# A table of crystals of space group R3m with their effective electron mass, mean nearest-neighbour distance and minimum direct gap

We consider 9 crystals of space group R3m. Their effective electron mass, mean nearest-neighbour distance and minimum direct gap, given in the table, are results of r2SCAN calculations carried out in the unnamed code.

```
crystal,electron mass (mₑ),mean nearest-neighbour distance (Å),minimum direct gap (eV)
Mg2Cd2HgTe5,0.098,2.817,0.910
Al2Ga2InSb5,0.042,2.677,0.400
Zn5Cd2Te6S,0.156,2.619,0.667
ZnInAsTe,0.050,2.541,0.615
Zn2CdHgSe4,0.066,2.522,0.516
Mg2Zn3TeSe4,0.152,2.504,1.126
NbCu3Se3S,1.098,2.366,2.027
Zn3GaInO6,0.220,1.971,1.557
Al2InB2N5,0.497,1.715,1.363
```

The minimum direct gap is largest for NbCu3Se3S, which reaches 2.027 eV, and smallest for Al2Ga2InSb5, which has 0.400 eV. In most cases, the crystals whose minimum direct gap is larger are also those whose effective electron mass is larger. Consider, as a counterexample, Mg2Cd2HgTe5 and Zn5Cd2Te6S. The minimum direct gap is 0.910 eV for Mg2Cd2HgTe5 and 0.667 eV for Zn5Cd2Te6S, whereas the effective electron mass is 0.098 mₑ and 0.156 mₑ, so the effective electron mass of Mg2Cd2HgTe5 is smaller despite its larger minimum direct gap. Averaged over the 3 crystals that contain cadmium, the minimum direct gap is 0.698 eV. For the remaining crystals the mean is 1.181 eV.